In this table, 7 films with (100) faces appear with their ionisation energy and band gap. None of the numbers were measured. All were calculated with PBE in CP2K 2026.2. The geometries come from an earlier relaxation with r2SCAN.

| crystal | crystal structure | film | ionisation energy (eV) | band gap (eV) |
|---|---|---|---|---|
| Ag3PS4(100) | Pmn2_1 | 11.3 Å | 5.66 | 1.782 |
| BaClF(100) | P4/nmm | 4.3 Å | 7.24 | 5.525 |
| ZrO2(100) | P4_2/nmc | 5.4 Å | 4.83 | 2.624 |
| Sr2MgWO6(100) | I4/m | 5.6 Å | 4.86 | 2.790 |
| YSc2In3N6(100) | C2/m | 7.0 Å | 4.26 | 1.194 |
| NbSi2BiO8(100) | I-4m2 | 3.4 Å | 6.71 | 1.190 |
| AlIn2As3(100) | I-4m2 | 6.3 Å | 5.00 | 0.367 |

Of all entries, BaClF(100) has the largest band gap (5.525 eV) and AlIn2As3(100) the smallest (0.367 eV). No clear connection between band gap and ionisation energy can be seen in these data.